**A table of gap between filled and empty levels and maximum atomic spin moment for point defects in crystals that contain lithium**

Using r2SCAN+rVV10 in the unnamed plane-wave code, we calculated the gap between filled and empty levels and maximum atomic spin moment of 12 point defects in crystals that contain lithium, and the results are listed below.

```
crystal    crystal structure                                                              defect  gap between filled and empty levels (eV)  max. spin moment of an atom (μB)
LiO                 P6_3/mmc                            far pair of Co dopants, cell of 72 atoms                                     0.396                              3.02
LiLa2FeO6                R-3                                          Ir-doped, cell of 40 atoms                                     0.000                              2.41
Li2VAlO4                Pmmn                                  V-on-Li antisite, cell of 32 atoms                                     0.577                              1.74
LiBiO3                   R-3                                        Bi vacancy, cell of 39 atoms                                     0.558                              0.75
LiCl                    Immm  S-doped, +1.5% biaxial strain in the (110) plane, cell of 54 atoms                                     0.913                              0.56
LiAuF6                   R-3                                          Cd-doped, cell of 32 atoms                                     0.000                              0.40
Li2GeO3               Cmc2_1                                          Al-doped, cell of 36 atoms                                     0.604                              0.37
LiTaO3                   R3c                                          Cd-doped, cell of 40 atoms                                     0.000                              0.32
LiNbO3                   R3c                                                            12.5% Si                                     0.077                              0.27
BaLiP                  P-62m                                          Ge-doped, cell of 27 atoms                                     0.000                              0.25
Li3AsO4               Pmn2_1                                          Cl-doped, cell of 32 atoms                                     1.016                              0.15
CsLiMoO4               F-43m                                          Mg-doped, cell of 28 atoms                                     0.000                              0.11
```

Knowing the maximum atomic spin moment of a crystal in this set tells you little about its gap between filled and empty levels.